**Crystals of space group R-3: volume per atom and density**

Below are volume per atom and density for 8 crystals of space group R-3, as obtained from calculations with PET-OMat-S in UPET.

| crystal | volume per atom (Å³) | density (g/cm³) |
|---|---|---|
| LiPF6 | 11.7 | 2.7 |
| CdFe2Sb2P6O24 | 13.2 | 3.7 |
| FeCuC2O6 | 9.8 | 4.0 |
| MgMnO3 | 10.1 | 4.2 |
| Ti3CN | 11.6 | 4.8 |
| Mn3TeO6 | 12.7 | 5.1 |
| VCrTe3 | 24.7 | 6.5 |
| MgOsO3 | 10.8 | 8.1 |

Sorting the entries by density does not produce any clear trend in volume per atom. For the density, the mean atomic mass in u is divided by the volume per atom in Å³, and the quotient is multiplied by 1.6605 to obtain g/cm³. The highest density in the table belongs to MgOsO3 (8.1 g/cm³), the lowest to LiPF6 (2.7 g/cm³).